This table contains 11 crystals that contain calcium. For each, the mean nearest-neighbour distance, formation energy and density of states near the Fermi level were calculated with PBEsol in VASP 6.6.1.

| crystal | mean nearest-neighbour distance (Å) | formation energy (eV/atom) | DOS within 0.2 eV of the Fermi level (states/eV per atom) |
|---|---|---|---|
| Ca2TiRuO6 (Pmm2) | 2.0131 | −2.5327 | 0.331 |
| Sr2CaOsO6 (Fm-3m) | 2.1367 | −2.3041 | 0.475 |
| Ca2P (R-3m) | 2.8061 | −0.8604 | 0.623 |
| CaNiCuP2 (I-4m2) | 2.4243 | −0.7896 | 0.253 |
| Ca2Mg2ScHfGe4 (Amm2) | 2.7132 | −0.5883 | 0.365 |
| CaZn2SbAs (P3m1) | 2.6699 | −0.5181 | 0.037 |
| Ca2Sn3Pb3 (P-4m2) | 3.3651 | −0.4100 | 0.369 |
| CaAlCuSb2 (P3m1) | 2.6968 | −0.3692 | 0.110 |
| Ca2HfMnBi4 (P-4m2) | 3.0523 | −0.3533 | 0.512 |
| Ca2ZnAg (Amm2) | 2.9026 | −0.2613 | 0.664 |
| CaSn2Sb2 (P-3m1) | 3.0757 | −0.2592 | 0.584 |

The formation energy ranges from −2.5327 eV/atom for Ca2TiRuO6 to −0.2592 eV/atom for CaSn2Sb2. Across the table, the mean nearest-neighbour distance mostly increases with the formation energy. CaZn2SbAs and Ca2P depart from this tendency. The formation energy of CaZn2SbAs is higher (−0.5181 eV/atom against −0.8604 eV/atom), but its mean nearest-neighbour distance is smaller (2.6699 Å against 2.8061 Å).